# Computed Debye temperature, density and shear modulus of crystals that contain cadmium

Calculations with LDA in the unnamed code gave Debye temperature, density and shear modulus for 12 crystals that contain cadmium. The table collects the results.

```
crystal	structure	elastic Debye temperature (K)	density (g/cm³)	shear modulus (GPa)
Mg2ZnCd2HgTe6	C2	172.9	5.7	15.2
ZnCd3Te4	P-43m	179.6	6.1	17.4
CdAg	P4/mmm	192.2	10.5	22.9
CdTe	rock salt	201.6	7.6	24.5
Zn3CdTe4	P-43m	211.5	6.0	22.5
Zn5CdTe6	C222	234.9	6.7	28.5
Zn5CdS5O	P3m1	272.3	4.7	21.3
ZnCdO2	P3m1	277.6	6.6	24.9
Zn5CdS6	P3m1	331.4	4.5	32.1
V2Cd2O7	C2/m	341.8	4.9	28.9
Sc2CdSnO6	P-6m2	348.0	5.5	31.7
Zn5CdO6	P3m1	350.8	6.2	35.2
```

The shear modulus and the Debye temperature tend to rise together in this table. One exception is CdTe. Its shear modulus of 24.5 GPa exceeds the 21.3 GPa of Zn5CdS5O. Its Debye temperature, 201.6 K, is nevertheless lower than the 272.3 K of Zn5CdS5O. Averaged over the 5 crystals that contain tellurium, the Debye temperature is 200.1 K. Averaged over the others, it is 302.0 K. Compare Zn5CdTe6 and V2Cd2O7. Their shear modulus is almost equal: 28.5 GPa and 28.9 GPa. Their Debye temperature is not: 234.9 K and 341.8 K.